# Density, volume per atom and density of states near the Fermi level across crystals that contain molybdenum

Here we have 8 crystals that contain molybdenum, and the table gives their density, volume per atom and density of states near the Fermi level as we calculate them with LDA in VASP. Unlike the other columns, the mean atomic mass follows from the formula rather than from the calculations.

\begin{tabular}{lrrrrr}
\hline
crystal & structure & density (g/cm³) & mean atomic mass (u) & volume per atom (Å³) & DOS within 0.2 eV of the Fermi level (states/eV per atom) \\
\hline
WMo3N4 & Imm2 & 11.1 & 66.0 & 9.836 & 0.517 \\
WMo4 & I4/m & 12.4 & 113.5 & 15.203 & 0.576 \\
HfMo3N4 & P-6m2 & 10.8 & 65.3 & 10.020 & 0.507 \\
TaMoB4 & Pmmm & 10.2 & 53.4 & 8.719 & 0.379 \\
Cr4MoN5 & P-6m2 & 7.6 & 37.4 & 8.161 & 0.671 \\
NaMoS3 & cubic perovskite & 3.5 & 43.0 & 20.227 & 0.545 \\
MoB & I4\_1/amd & 8.8 & 53.4 & 10.040 & 0.321 \\
TaMoTe2S2 & P-6m2 & 7.9 & 99.4 & 20.838 & 0.569 \\
\hline
\end{tabular}

Cr4MoN5 has the highest density of states near the Fermi level in the table, 0.671 states/eV per atom, and MoB has the lowest, 0.321 states/eV per atom. If we plot density against density of states near the Fermi level for these crystals, we get no clear pattern.